**Density of states near the Fermi level and mean nearest-neighbour distance of single layers**

Calculations with PBE, carried out in SIESTA 5.4.2, yielded the density of states near the Fermi level and mean nearest-neighbour distance of the 15 single layers shown in the table.

```
crystal    DOS within 0.2 eV of the Fermi level (states/eV per atom)  mean nearest-neighbour distance (Å)
CuSn5O6                                                          0.1                                 2.16
VS2                                                              0.5                                 2.38
Re2Se3S                                                          0.3                                 2.48
SnTeS                                                            0.4                                 2.77
Fe2AsI                                                           0.6                                 2.54
NbTeS                                                            0.9                                 2.60
ZnCuPCl                                                          0.9                                 2.34
SnTeSe                                                           0.8                                 2.94
TiTeS                                                            0.4                                 2.55
FeClO                                                            0.6                                 2.12
GaSbTe3                                                          0.4                                 2.92
La2C2IBr                                                         0.3                                 2.35
NbPtSe2S2                                                        0.5                                 2.50
FeCoO4                                                           0.6                                 1.88
TiTeSe                                                           0.4                                 2.65
```

The mean nearest-neighbour distance ranges from 1.88 Å for FeCoO4 to 2.94 Å for SnTeSe. No consistent connection is found here between density of states near the Fermi level and mean nearest-neighbour distance.